The table below lists the density and band gap of 17 crystals of four elements, calculated with PBE+D3(BJ) in Quantum ESPRESSO. Unlike the other columns, the mean atomic mass is not computed but simply read off from the formula.

```
crystal	density (g/cm³)	band gap (eV)	mean atomic mass (u)
Na2SnH6O6 (R-3)	3.081	3.38	17.78
Li2CdSiS4 (I-4)	2.919	3.34	35.33
Li2CuBr2Cl (P3m1)	4.146	2.18	45.45
Al2GaInN4 (Pm)	5.144	1.68	36.82
Zn4SiSnO8 (F-43m)	5.865	1.36	38.31
Ag4I2BrCl (I4mm)	6.195	1.03	100.08
Al2GaIn3Se6 (Cm)	5.494	1.01	78.50
AlBPN (R3m)	3.024	0.77	20.69
AlBSbP (R3m)	4.118	0.71	47.63
Ga6In2Se5S3 (P3m1)	4.855	0.62	71.19
NaLiHgTe2 (P-4m2)	5.376	0.39	97.14
InCuP2Se6 (P-31c)	5.237	0.15	71.41
Au4C2N3F3 (P-62m)	7.994	0.00	75.91
Al2B4AsN5 (P3m1)	3.151	0.00	20.18
ZnAg2PbS4 (I-42m)	5.486	0.00	77.07
AlGa2B3P6 (P3m1)	3.288	0.00	32.06
In2CdSiO6 (P-6m2)	6.012	0.00	46.61
```

- Crystals with a higher mean atomic mass mostly have a higher density as well.
- Ga6In2Se5S3 and Zn4SiSnO8 go against this: Ga6In2Se5S3 has a mean atomic mass of 71.19 u and Zn4SiSnO8 one of 38.31 u, but the density is 4.855 g/cm³ for Ga6In2Se5S3 and 5.865 g/cm³ for Zn4SiSnO8, so that of Ga6In2Se5S3 is lower.
- Why is Ga6In2Se5S3 less dense than Zn4SiSnO8 when its atoms are heavier? Its volume per atom is larger, 24.35 Å³ against 10.85 Å³. Density equals mean atomic mass divided by volume per atom, so the extra room is enough to give Ga6In2Se5S3 the lower value.
- Splitting the table helps here: 4 crystals contain boron, with a mean density of 3.395 g/cm³, against 5.216 g/cm³ for the others.
- With a mean atomic mass of 75.91 u, Au4C2N3F3 is very close to ZnAg2PbS4 at 77.07 u. In density, however, the two are well apart, at 7.994 g/cm³ and 5.486 g/cm³.
- The density ranges from 2.919 g/cm³ for Li2CdSiS4 up to 7.994 g/cm³ for Au4C2N3F3.